This table covers 16 films with (100) faces. The electron affinity, ionisation energy and minimum direct gap shown for each were computed with LDA, and the runs were done in SIESTA 5.4.2. All calculations start from structures relaxed with PBE.

```
crystal,crystal structure,film,electron affinity (eV),ionisation energy (eV),minimum direct gap (eV)
HfWO4(100),Pmn2_1,6.1 Å,3.639,3.88,0.3
AlGa2Sb3(100),Imm2,8.8 Å,4.008,4.74,0.8
Si2Sn(100),I-4m2,"4.1 Å, H-capped",3.631,4.93,1.3
AlIn2N3(100),Cmc2_1,5.1 Å,4.678,4.95,0.3
AlIn2Sb3(100),I-4m2,4.6 Å,3.872,4.96,1.1
Al2GaAs3(100),Imm2,8.1 Å,4.190,5.33,1.4
GaIn2N3(100),Cmc2_1,10.4 Å,4.883,5.42,0.5
GaAlAs2(100),Pmn2_1,6.1 Å,4.590,5.50,1.3
Li3PS4(100),I-42m,8.4 Å,3.792,5.60,1.8
Ge4Se5S3(100),C2,10.2 Å,4.535,5.73,1.2
Zn4CdSe5(100),I-4m2,8.2 Å,4.136,5.85,1.7
Ag2S(100),Cmcm,9.2 Å,4.126,5.99,1.9
NaAg4Br5(100),C2/m,6.0 Å,4.836,6.05,1.2
YClO(100),P4/nmm,5.9 Å,3.364,6.58,3.2
AlInO3(100),C2/m,12.8 Å,4.756,6.98,2.3
SnSiO4(100),P-42_1m,4.5 Å,5.751,8.12,2.4
```

- The ionisation energy and the minimum direct gap tend to move in the same direction here, so crystals with a higher ionisation energy generally have a larger minimum direct gap.
- One exception is GaIn2N3(100), with an ionisation energy of 5.42 eV and a minimum direct gap of 0.5 eV, compared with Si2Sn(100), with an ionisation energy of 4.93 eV and a minimum direct gap of 1.3 eV. Its ionisation energy is higher, but its minimum direct gap is smaller.
- The 4 crystals that contain oxygen have a mean minimum direct gap of 2.0 eV, and the others one of 1.2 eV.